Below are the change in volume per atom and substitution energy of 13 bismuth-doped crystals. All values come from calculations with PBEsol in the unnamed plane-wave code.

<table>
<tr><th>crystal</th><th>crystal structure</th><th>defect</th><th>change in volume (%)</th><th>substitution energy (eV)</th></tr>
<tr><td>PtTeSe</td><td>Cm</td><td>Bi-doped, cell of 27 atoms</td><td>1.03</td><td>0.1</td></tr>
<tr><td>Ag2GeS3</td><td>Cmc2_1</td><td>Bi-doped, cell of 36 atoms</td><td>1.67</td><td>1.0</td></tr>
<tr><td>Ga2TeS2</td><td>I4_1md</td><td>Bi-doped, cell of 40 atoms</td><td>−0.06</td><td>1.2</td></tr>
<tr><td>Sn4Pb2Se3S3</td><td>Pm</td><td>Bi-doped, cell of 24 atoms</td><td>1.45</td><td>1.8</td></tr>
<tr><td>HfTaCN</td><td>Cm</td><td>Bi-doped, cell of 24 atoms</td><td>3.29</td><td>7.6</td></tr>
<tr><td>GaP</td><td>zinc blende</td><td>Bi-doped, cell of 32 atoms</td><td>2.85</td><td>1.6</td></tr>
<tr><td>CuRh2Se4</td><td>spinel</td><td>Bi-doped, cell of 28 atoms</td><td>1.32</td><td>0.8</td></tr>
<tr><td>GaCuSe2</td><td>I-42d</td><td>Bi-doped, cell of 32 atoms</td><td>2.04</td><td>1.9</td></tr>
<tr><td>VCo2Sn</td><td>Heusler</td><td>Bi-doped, cell of 32 atoms</td><td>0.94</td><td>1.8</td></tr>
<tr><td>W2Mo3Si3</td><td>Ibam</td><td>Bi-doped, cell of 32 atoms</td><td>3.08</td><td>5.6</td></tr>
<tr><td>SiGe</td><td>Cm</td><td>Bi-doped, −1% biaxial strain in the (10-10) plane, cell of 54 atoms</td><td>0.89</td><td>1.5</td></tr>
<tr><td>Cu2ZnSnS4</td><td>I-42m</td><td>Bi-doped, cell of 32 atoms</td><td>2.60</td><td>2.1</td></tr>
<tr><td>Sr3SnO</td><td>Pm-3m</td><td>Bi-doped, cell of 35 atoms</td><td>0.07</td><td>−0.1</td></tr>
</table>

With 3.29 %, the change in volume per atom of Bi-doped HfTaCN is the largest in the table. The change in volume per atom of Bi-doped Ga2TeS2, −0.06 %, is the smallest. Crystals with a larger change in volume per atom tend to have a higher substitution energy as well, though not without exception.

An exception can be seen in Bi-doped Ag2GeS3 and Bi-doped VCo2Sn. With a change in volume per atom of 1.67 % against 0.94 %, Bi-doped Ag2GeS3 has the larger change in volume per atom, and still its substitution energy is lower: 1.0 eV against 1.8 eV for Bi-doped VCo2Sn. Bi-doped PtTeSe and Bi-doped Ga2TeS2 also go against the tendency. The change in volume per atom of Bi-doped PtTeSe is larger, 1.03 % compared with −0.06 %, but its substitution energy is lower, with 0.1 eV against 1.2 eV for Bi-doped Ga2TeS2.